Data on density of states near the Fermi level and work function for films that contain boron

This table gives the density of states near the Fermi level and work function of 8 films that contain boron. Every value was computed with LDA using CP2K. Before the calculations, each structure was relaxed with r2SCAN.

\begin{tabular}{lrrrr}
\hline
crystal & crystal structure & film & DOS within 0.2 eV of the Fermi level (states/eV per atom) & work function (eV) \\
\hline
YNi2B2C(100) & I4/mmm & 7.0 Å & 0.51 & 4.32 \\
MgAlB4(100) & Immm & 6.1 Å & 0.28 & 4.88 \\
TiB2(10-11) & P6/mmm & 6.1 Å & 0.36 & 4.80 \\
ZrB2(11-20) & P6/mmm & 4.7 Å & 0.39 & 4.33 \\
CrB4(010) & Pnnm & 8.2 Å & 0.34 & 6.20 \\
ScBC(11-20) & P6\_3/mmc & 8.7 Å & 0.40 & 3.71 \\
V3B2(100) & P4/mbm & 11.4 Å & 0.64 & 4.45 \\
MoB2(10-11) & P6/mmm & 10.2 Å & 0.37 & 5.43 \\
\hline
\end{tabular}

At 0.64 states/eV per atom, the density of states near the Fermi level of V3B2(100) is the highest listed. MgAlB4(100) sits at the other end with 0.28 states/eV per atom. In general, a larger work function goes with a lower density of states near the Fermi level in this table. For V3B2(100) (work function 4.45 eV, density of states near the Fermi level 0.64 states/eV per atom) and ScBC(11-20) (work function 3.71 eV, density of states near the Fermi level 0.40 states/eV per atom), the tendency fails: the larger work function belongs to V3B2(100), yet its density of states near the Fermi level is higher.